For 17 crystals that contain silicon, the shear modulus and elastic constant C11 were calculated with PET-OMat-S, using UPET. The table collects the results.

| crystal | structure | shear modulus (GPa) | C11 (GPa) |
|---|---|---|---|
| SiC2 | P3m1 | 198.8 | 500.13 |
| VSi4C5 | P3m1 | 126.9 | 425.04 |
| PdWSi | P-62m | 100.3 | 343.27 |
| La2CoSiO6 | P4/mmm | 83.5 | 265.60 |
| Si2C | P3m1 | 74.6 | 205.84 |
| LaCoPdSi2 | I-4m2 | 61.2 | 184.41 |
| Co3NiSi8 | Pm-3m | 59.8 | 218.07 |
| Co2IrSi6 | P-3m1 | 53.5 | 203.95 |
| Si3Ge2C | P3m1 | 52.9 | 146.02 |
| Si7Ge2Sn | R3m | 50.2 | 146.34 |
| TiSiC2 | P-4m2 | 49.5 | 327.57 |
| Co2Ni2SiGe | P3m1 | 44.5 | 311.26 |
| YTi2Si2 | P-3m1 | 29.0 | 102.58 |
| Si2Pb | P3m1 | 28.3 | 88.93 |
| NiPd2WSi2 | P3m1 | 23.0 | 237.86 |
| Ni3Pt2Si3Ge2 | P3m1 | 13.0 | 118.27 |
| K2SiF6 | Fm-3m | 8.7 | 30.90 |

The highest elastic constant C11 belongs to SiC2 (500.13 GPa), the lowest elastic constant C11 to K2SiF6 (30.90 GPa). Crystals with a higher shear modulus mostly have a higher elastic constant C11 as well. LaCoPdSi2 and Co2Ni2SiGe go against the tendency. With 61.2 GPa against 44.5 GPa, the shear modulus of LaCoPdSi2 is higher, while its elastic constant C11, 184.41 GPa, is lower than that of Co2Ni2SiGe, 311.26 GPa. Si3Ge2C and NiPd2WSi2 also break the trend. The shear modulus of Si3Ge2C is higher (52.9 GPa vs. 23.0 GPa), but its elastic constant C11 is lower (146.02 GPa vs. 237.86 GPa).